**Calculated density and mean nearest-neighbour distance for crystals that contain antimony**

Using CP2K with PBE, we calculated the density and mean nearest-neighbour distance of 12 crystals that contain antimony. The table summarises these values. The mean atomic mass follows from the formula and does not depend on the calculations.

\begin{tabular}{lrrrr}
\hline
crystal & structure & mean atomic mass (u) & density (g/cm³) & mean nearest-neighbour distance (Å) \\
\hline
AgSbTeSe & P3m1 & 109 & 6.6 & 2.96 \\
YCd4SbSO3 & P4mm & 74 & 6.0 & 2.33 \\
ScGe2Sb3Te4Se4 & C222 & 99 & 5.5 & 2.87 \\
In6Sb2P3N & P3m1 & 87 & 5.1 & 2.55 \\
AlGa6InSb8 & F-43m & 96 & 5.1 & 2.71 \\
Ga2InSb2P & Imm2 & 88 & 5.0 & 2.61 \\
AlGaIn2Sb4 & Pmm2 & 102 & 5.0 & 2.76 \\
AlGa3Sb3As & Cm & 85 & 4.9 & 2.60 \\
AlGa5Sb3P3 & P3m1 & 69 & 4.5 & 2.49 \\
Al3GaSb4 & Amm2 & 80 & 4.4 & 2.70 \\
Al4Sb3P & Pmm2 & 63 & 3.8 & 2.55 \\
Al4SbAsP2 & R3m & 46 & 3.2 & 2.44 \\
\hline
\end{tabular}

AgSbTeSe has the largest mean nearest-neighbour distance of the table, 2.96 Å. At the other end is YCd4SbSO3, with 2.33 Å. There is a general tendency for the mean atomic mass to be higher in crystals whose mean nearest-neighbour distance is larger.

Compare Al3GaSb4 with In6Sb2P3N. Although the mean nearest-neighbour distance of Al3GaSb4 (2.70 Å) is larger than that of In6Sb2P3N (2.55 Å), the mean atomic mass of Al3GaSb4 (80 u) is lower than that of In6Sb2P3N (87 u). Likewise, Al4Sb3P and YCd4SbSO3 do not follow the tendency. With 2.55 Å, the mean nearest-neighbour distance of Al4Sb3P is larger than the 2.33 Å of YCd4SbSO3, but its mean atomic mass of 63 u is lower than the 74 u found for YCd4SbSO3.